**Computed ionisation energy, minimum direct gap and mean nearest-neighbour distance of films that contain tin**

Below are 15 films that contain tin with their ionisation energy, minimum direct gap and mean nearest-neighbour distance. The values were calculated with PBEsol, using VASP 6.6.1.

| crystal | crystal structure | film | ionisation energy (eV) | minimum direct gap (eV) | mean nearest-neighbour distance (Å) |
|---|---|---|---|---|---|
| SnPb2TeSe2(100) | Immm | 4.3 Å | 4.1 | 0.60 | 2.8327 |
| Al2CdSnSb4(010) | Cm | 4.5 Å | 5.0 | 1.17 | 2.6683 |
| BaSn2PbS4(010) | C2/m | 6.3 Å | 3.9 | 0.65 | 2.6633 |
| ZnSnSbAs(110) | – | 9 Å, As at the surface | 4.8 | 0.61 | 2.5623 |
| SrSnS3(010) | Pnma | 5.8 Å | 6.1 | 1.61 | 2.5226 |
| SnS2(001) | Fd-3m | 10.4 Å | 6.0 | 0.87 | 2.5213 |
| BaSnO2(010) | P2_1/c | 5.5 Å | 3.5 | 2.63 | 2.1829 |
| CdGeSnO4(010) | – | 10 Å, Ge at the surface | 6.0 | 2.12 | 2.0715 |
| HfSnO4(100) | Cmmm | 13.5 Å | 7.5 | 1.56 | 2.0219 |
| Mg2SnO4(100) | Pbam | 7.8 Å | 6.5 | 1.89 | 2.0047 |
| MgSnO2(010) | P2_1/m | 3.5 Å | 4.8 | 1.76 | 2.0030 |
| HfZn2SnO6(010) | P2_1/c | 8.0 Å | 6.5 | 1.99 | 1.9559 |
| Zn2GeSn2O8(100) | C2/m | 10.4 Å | 7.3 | 1.97 | 1.9387 |
| MgTi2SnO6(0001) | – | 9 Å, Sn at the surface | 5.8 | 3.05 | 1.9155 |
| SnSiO4(010) | P2_12_12 | 4.9 Å | 8.1 | 2.96 | 1.7334 |

Of the crystals in the table, MgTi2SnO6(0001) has the largest minimum direct gap, 3.05 eV, and SnPb2TeSe2(100) the smallest minimum direct gap, 0.60 eV. The mean nearest-neighbour distance and the minimum direct gap mostly run opposite: where the mean nearest-neighbour distance is larger, the minimum direct gap tends to be smaller. BaSnO2(010) and MgSnO2(010) go against this. The mean nearest-neighbour distance of BaSnO2(010) is larger (2.1829 Å against 2.0030 Å), but its minimum direct gap is larger (2.63 eV against 1.76 eV).